This table gives calculated values of the formation energy, density and maximum zone-centre phonon frequency without LO shift for 15 crystals of space group I-42m. The calculations were carried out with MACE-MPA-0 in MACE.

```
crystal    formation energy (eV/atom)  density (g/cm³)  max. phonon at Γ, no LO shift (cm⁻¹)
SrHf2PbO6                      -3.144            8.811                                 765.7
BaCaTa2O6                      -2.952            7.859                                 663.9
SrRu2PbO6                      -1.493            7.751                                 557.0
CaRu2PbO6                      -1.482            7.335                                 581.6
SrNb2PbO6                      -2.497            6.981                                 596.0
Zr2HfTiO8                      -3.466            6.521                                 720.3
LaLuSc2O6                      -3.555            6.482                                 760.1
ScTi2AuO6                      -2.543            6.466                                 758.3
TiAl2PbO6                      -2.499            6.434                                 737.8
SrLaZr2O6                      -3.366            5.858                                 600.5
Zn3CdO4                        -1.449            5.762                                 484.4
SrLaTi2O6                      -3.361            5.632                                 636.5
LaSc2TiO6                      -3.244            5.041                                 797.6
Mg2AlAgS4                      -1.103            2.888                                 407.5
KLi2PS4                        -0.977            2.013                                 499.3
```

Crystals with a higher maximum zone-centre phonon frequency without LO shift tend to have a lower formation energy, although the relation is not strict. Not every pair follows this rule. With 758.3 cm⁻¹ against 600.5 cm⁻¹, ScTi2AuO6 has a higher maximum zone-centre phonon frequency without LO shift than SrLaZr2O6, but its formation energy is higher: -2.543 eV/atom compared with -3.366 eV/atom. If the table is divided into the 3 crystals that contain scandium and the others, the mean maximum zone-centre phonon frequency without LO shift of the two groups is 772.0 cm⁻¹ and 604.2 cm⁻¹ respectively.